## Computed minimum direct gaps of crystals that contain selenium

We calculated the minimum direct gaps of 10 crystals that contain selenium with optB88-vdW, using VASP 6.6.1, and the results are collected in the table. For the structures themselves we relied on a previous relaxation with PBE. The mean atomic mass in the table is taken from the formula rather than from the calculations.

| crystal | mean atomic mass (u) | minimum direct gap (eV) |
|---|---|---|
| GePb3TeSe3 (Cm) | 132 | 0.27 |
| GeSnTeSe (R3m) | 99 | 0.46 |
| SnPbSeS (R3m) | 109 | 0.17 |
| Be2CdHgSe4 (P3m1) | 81 | 0.53 |
| MgZnSeS (P3m1) | 50 | 1.57 |
| Al5AgSe8 (F-43m) | 62 | 0.46 |
| Zn2CdSe2S (Cm) | 72 | 0.85 |
| Zn5CdSe3S3 (P3m1) | 64 | 1.03 |
| CdSe (zinc blende) | 96 | 0.36 |
| ZnCdSeS (P3m1) | 72 | 0.58 |

The minimum direct gap and the mean atomic mass tend to run against each other. Where the minimum direct gap is larger, the mean atomic mass is mostly lower. Zn2CdSe2S does not fit this tendency: its minimum direct gap is larger than that of Al5AgSe8 (0.85 eV against 0.46 eV), yet its mean atomic mass is higher (72 u against 62 u). If we separate out the 4 crystals that contain zinc, their mean minimum direct gap is 1.01 eV, against 0.38 eV for the rest.